The table below lists the outward shift of the neighbours and maximum shift of a host atom of 13 point defects in crystals that contain antimony, all calculated with PBEsol in the unnamed code.

```
crystal        crystal structure                                                                      defect  mean outward shift of neighbours (Å)  max. shift of a host atom (Å)
Al4Ga2Sb3As2P                 Pm                                  Sb vacancy (site 3 of 3), cell of 47 atoms                                  −0.5                          0.717
Cd2Sn2Sb3P                    C2                                                 P vacancy, cell of 31 atoms                                  −0.5                          0.673
AlGa2InSb4                  Pmm2                        Sb vacancy (next to 2 Al and 2 Ga), cell of 31 atoms                                  −0.4                          0.521
AlGa2Sb3                    P3m1                                  Al vacancy (site 1 of 2), cell of 35 atoms                                  −0.4                          0.370
Al3In4Sb7                     Cm                                  Al vacancy (site 1 of 3), cell of 41 atoms                                  −0.4                          0.421
Ga2SbAs                    P-4m2                                                Sb vacancy, cell of 31 atoms                                  −0.3                          0.792
InSbSe3                        –                                         In vacancy, sheet, cell of 34 atoms                                  −0.2                          0.511
YPtSb               half-Heusler                                                Pt vacancy, cell of 23 atoms                                  −0.1                          0.170
AlIn5Sb6                    Pmm2                           In-on-Sb antisite (site 3 of 4), cell of 24 atoms                                   0.0                          0.050
Al4GaSbAs4                   R3m                           Ga-on-Al antisite (site 3 of 4), cell of 40 atoms                                   0.0                          0.006
AlGaInSb3                   Imm2                                         In-on-Ga antisite, cell of 30 atoms                                   0.1                          0.142
Ga2InSbAs2                  Imm2  In-on-Ga antisite, −1% biaxial strain in the (001) plane, cell of 30 atoms                                   0.1                          0.146
SrCuSb                  P6_3/mmc                                         Sr-on-Sb antisite, cell of 24 atoms                                   0.2                          0.239
```

The outward shift of the neighbours and the maximum shift of a host atom mostly pull in opposite directions here: a larger outward shift of the neighbours usually comes with a smaller maximum shift of a host atom. The Sr-on-Sb antisite in SrCuSb goes against this: its outward shift of the neighbours is larger than that of the In-on-Sb antisite in AlIn5Sb6 (0.2 Å against 0.0 Å), yet its maximum shift of a host atom is larger (0.239 Å against 0.050 Å). Of all the crystals in the table, the Sb vacancy in Ga2SbAs has the largest maximum shift of a host atom at 0.792 Å, while the Ga-on-Al antisite in Al4GaSbAs4 has the smallest maximum shift of a host atom at 0.006 Å.